## Calculated Fermi velocity, mean nearest-neighbour distance and density for crystals that contain titanium

We calculated Fermi velocity, mean nearest-neighbour distance and density for 13 crystals that contain titanium with revPBE in VASP, and the results are collected in the table below. Unlike the other columns, mean atomic mass follows from the chemical formula alone.

| crystal | mean Fermi velocity (×10⁵ m/s) | mean nearest-neighbour distance (Å) | density (g/cm³) | mean atomic mass (u) |
|---|---|---|---|---|
| Ti3Sn (Cu3Au type) | 1.91 | 2.964 | 5.9 | 65.6 |
| TiTa (Cmmm) | 3.43 | 2.853 | 10.6 | 114.4 |
| Ti2Pd (I4/mmm) | 3.91 | 2.766 | 6.8 | 67.4 |
| TiMo (CsCl type) | 4.01 | 2.755 | 7.4 | 71.9 |
| TiRe2Mo (Heusler) | 4.06 | 2.713 | 13.9 | 129.1 |
| TiSi (Cmmm) | 4.17 | 2.650 | 4.3 | 38.0 |
| TiCr2Mo (Heusler) | 4.08 | 2.620 | 7.4 | 62.0 |
| TiCo2Mo (Heusler) | 3.17 | 2.610 | 7.9 | 65.4 |
| TiMn2Mo (Heusler) | 3.45 | 2.586 | 7.9 | 63.4 |
| TiAgS2 (R3m) | 3.29 | 2.560 | 5.0 | 55.0 |
| TiSnC2 (R-3m) | 4.95 | 2.270 | 6.5 | 47.6 |
| TiC (rock salt) | 5.67 | 2.178 | 4.8 | 29.9 |
| TiN (rock salt) | 6.79 | 2.136 | 5.3 | 30.9 |

TiRe2Mo comes out on top for density with 13.9 g/cm³, while TiSi sits at the bottom with 4.3 g/cm³. In most cases a higher mean atomic mass goes along with a higher density.

Compare Ti3Sn with TiCr2Mo: Ti3Sn has the higher mean atomic mass, 65.6 u against 62.0 u, and still its density is lower, 5.9 g/cm³ against 7.4 g/cm³. For Ti3Sn, the larger volume per atom (18.420 Å³, versus 13.838 Å³ for TiCr2Mo) is what makes it less dense, even though its atoms are heavier on average. If we split the table, the 5 crystals that contain molybdenum come to 8.9 g/cm³ on average for density, and the remaining ones to 6.2 g/cm³.